Computed mean nearest-neighbour distance and surface energy of films that contain magnesium

Calculations with SevenNet-0, performed in SevenNet, yield the mean nearest-neighbour distance and surface energy of the 13 films that contain magnesium listed below.

| crystal | crystal structure | film | mean nearest-neighbour distance (Å) | surface energy (J/m²) |
|---|---|---|---|---|
| Mg2ZnO3(11-20) | P-3m1 | 7.5 Å | 2.056 | 1.9 |
| MgZnO2(11-20) | R-3m | 6.1 Å | 2.011 | 1.7 |
| Mg2SnO4(100) | Pbam | 7.8 Å | 2.017 | 1.4 |
| MgZnCdO3(11-20) | P3m1 | 7.9 Å | 1.988 | 1.3 |
| Sr2MgWO6(100) | I4/m | 8.4 Å | 2.014 | 1.2 |
| MgF2(001) | rutile | 9.3 Å | 1.941 | 1.0 |
| Mg3NiC4(010) | Immm | 8.6 Å | 1.734 | 0.9 |
| MgSnO3(001) | C2/m | 6.0 Å | 1.989 | 0.8 |
| MgSc(110) | CsCl type | 7.6 Å | 3.058 | 0.8 |
| MgCdSe2(11-20) | R-3m | 5.9 Å | 2.729 | 0.6 |
| MgCO3(110) | Pnma | 4.7 Å | 1.422 | 0.5 |
| Mg2CuAgAs2(001) | P-4m2 | 6.6 Å | 2.818 | 0.4 |
| MgZn4S5(11-20) | R3m | 3.9 Å | 2.286 | 0.4 |

The surface energy gives no reliable indication of the mean nearest-neighbour distance in this set. Of the crystals listed, 7 contain oxygen. Their mean surface energy is 1.3 J/m², while that of the others is 0.7 J/m².